Table: lattice parameter a and density of crystals of space group P4/nmm

Entries: 16 crystals of space group P4/nmm. Columns: lattice parameter a and density, as calculated with r2SCAN in the unnamed code. Only the mean atomic mass is not computed here. It is derived from the formula.

```
crystal  mean atomic mass (u)  a (Å)  density (g/cm³)
AuRh                      150  2.788             15.9
Pb2SeS                    131  4.297              7.8
ZnAu                      131  3.435             13.5
TaNi                      120  3.139             14.0
AlAu                      112  3.568             11.1
InMo                      105  3.290              9.3
CdHgO2                     86  3.355             10.4
HfInN2                     80  3.206             11.0
TiVAs                      58  3.466              6.0
CeSnO4                     54  3.714              7.3
CdCoO2                     51  3.197              7.4
CaCdO2                     46  3.369              5.7
MgCdO2                     42  3.192              6.1
TiVN                       38  3.038              5.7
TiVC                       37  3.077              5.3
SrCaF4                     34  3.963              3.8
```

Of all entries, Pb2SeS has the largest lattice parameter a at 4.297 Å, while AuRh has the smallest at 2.788 Å. Knowing the density of a crystal here says little about its lattice parameter a.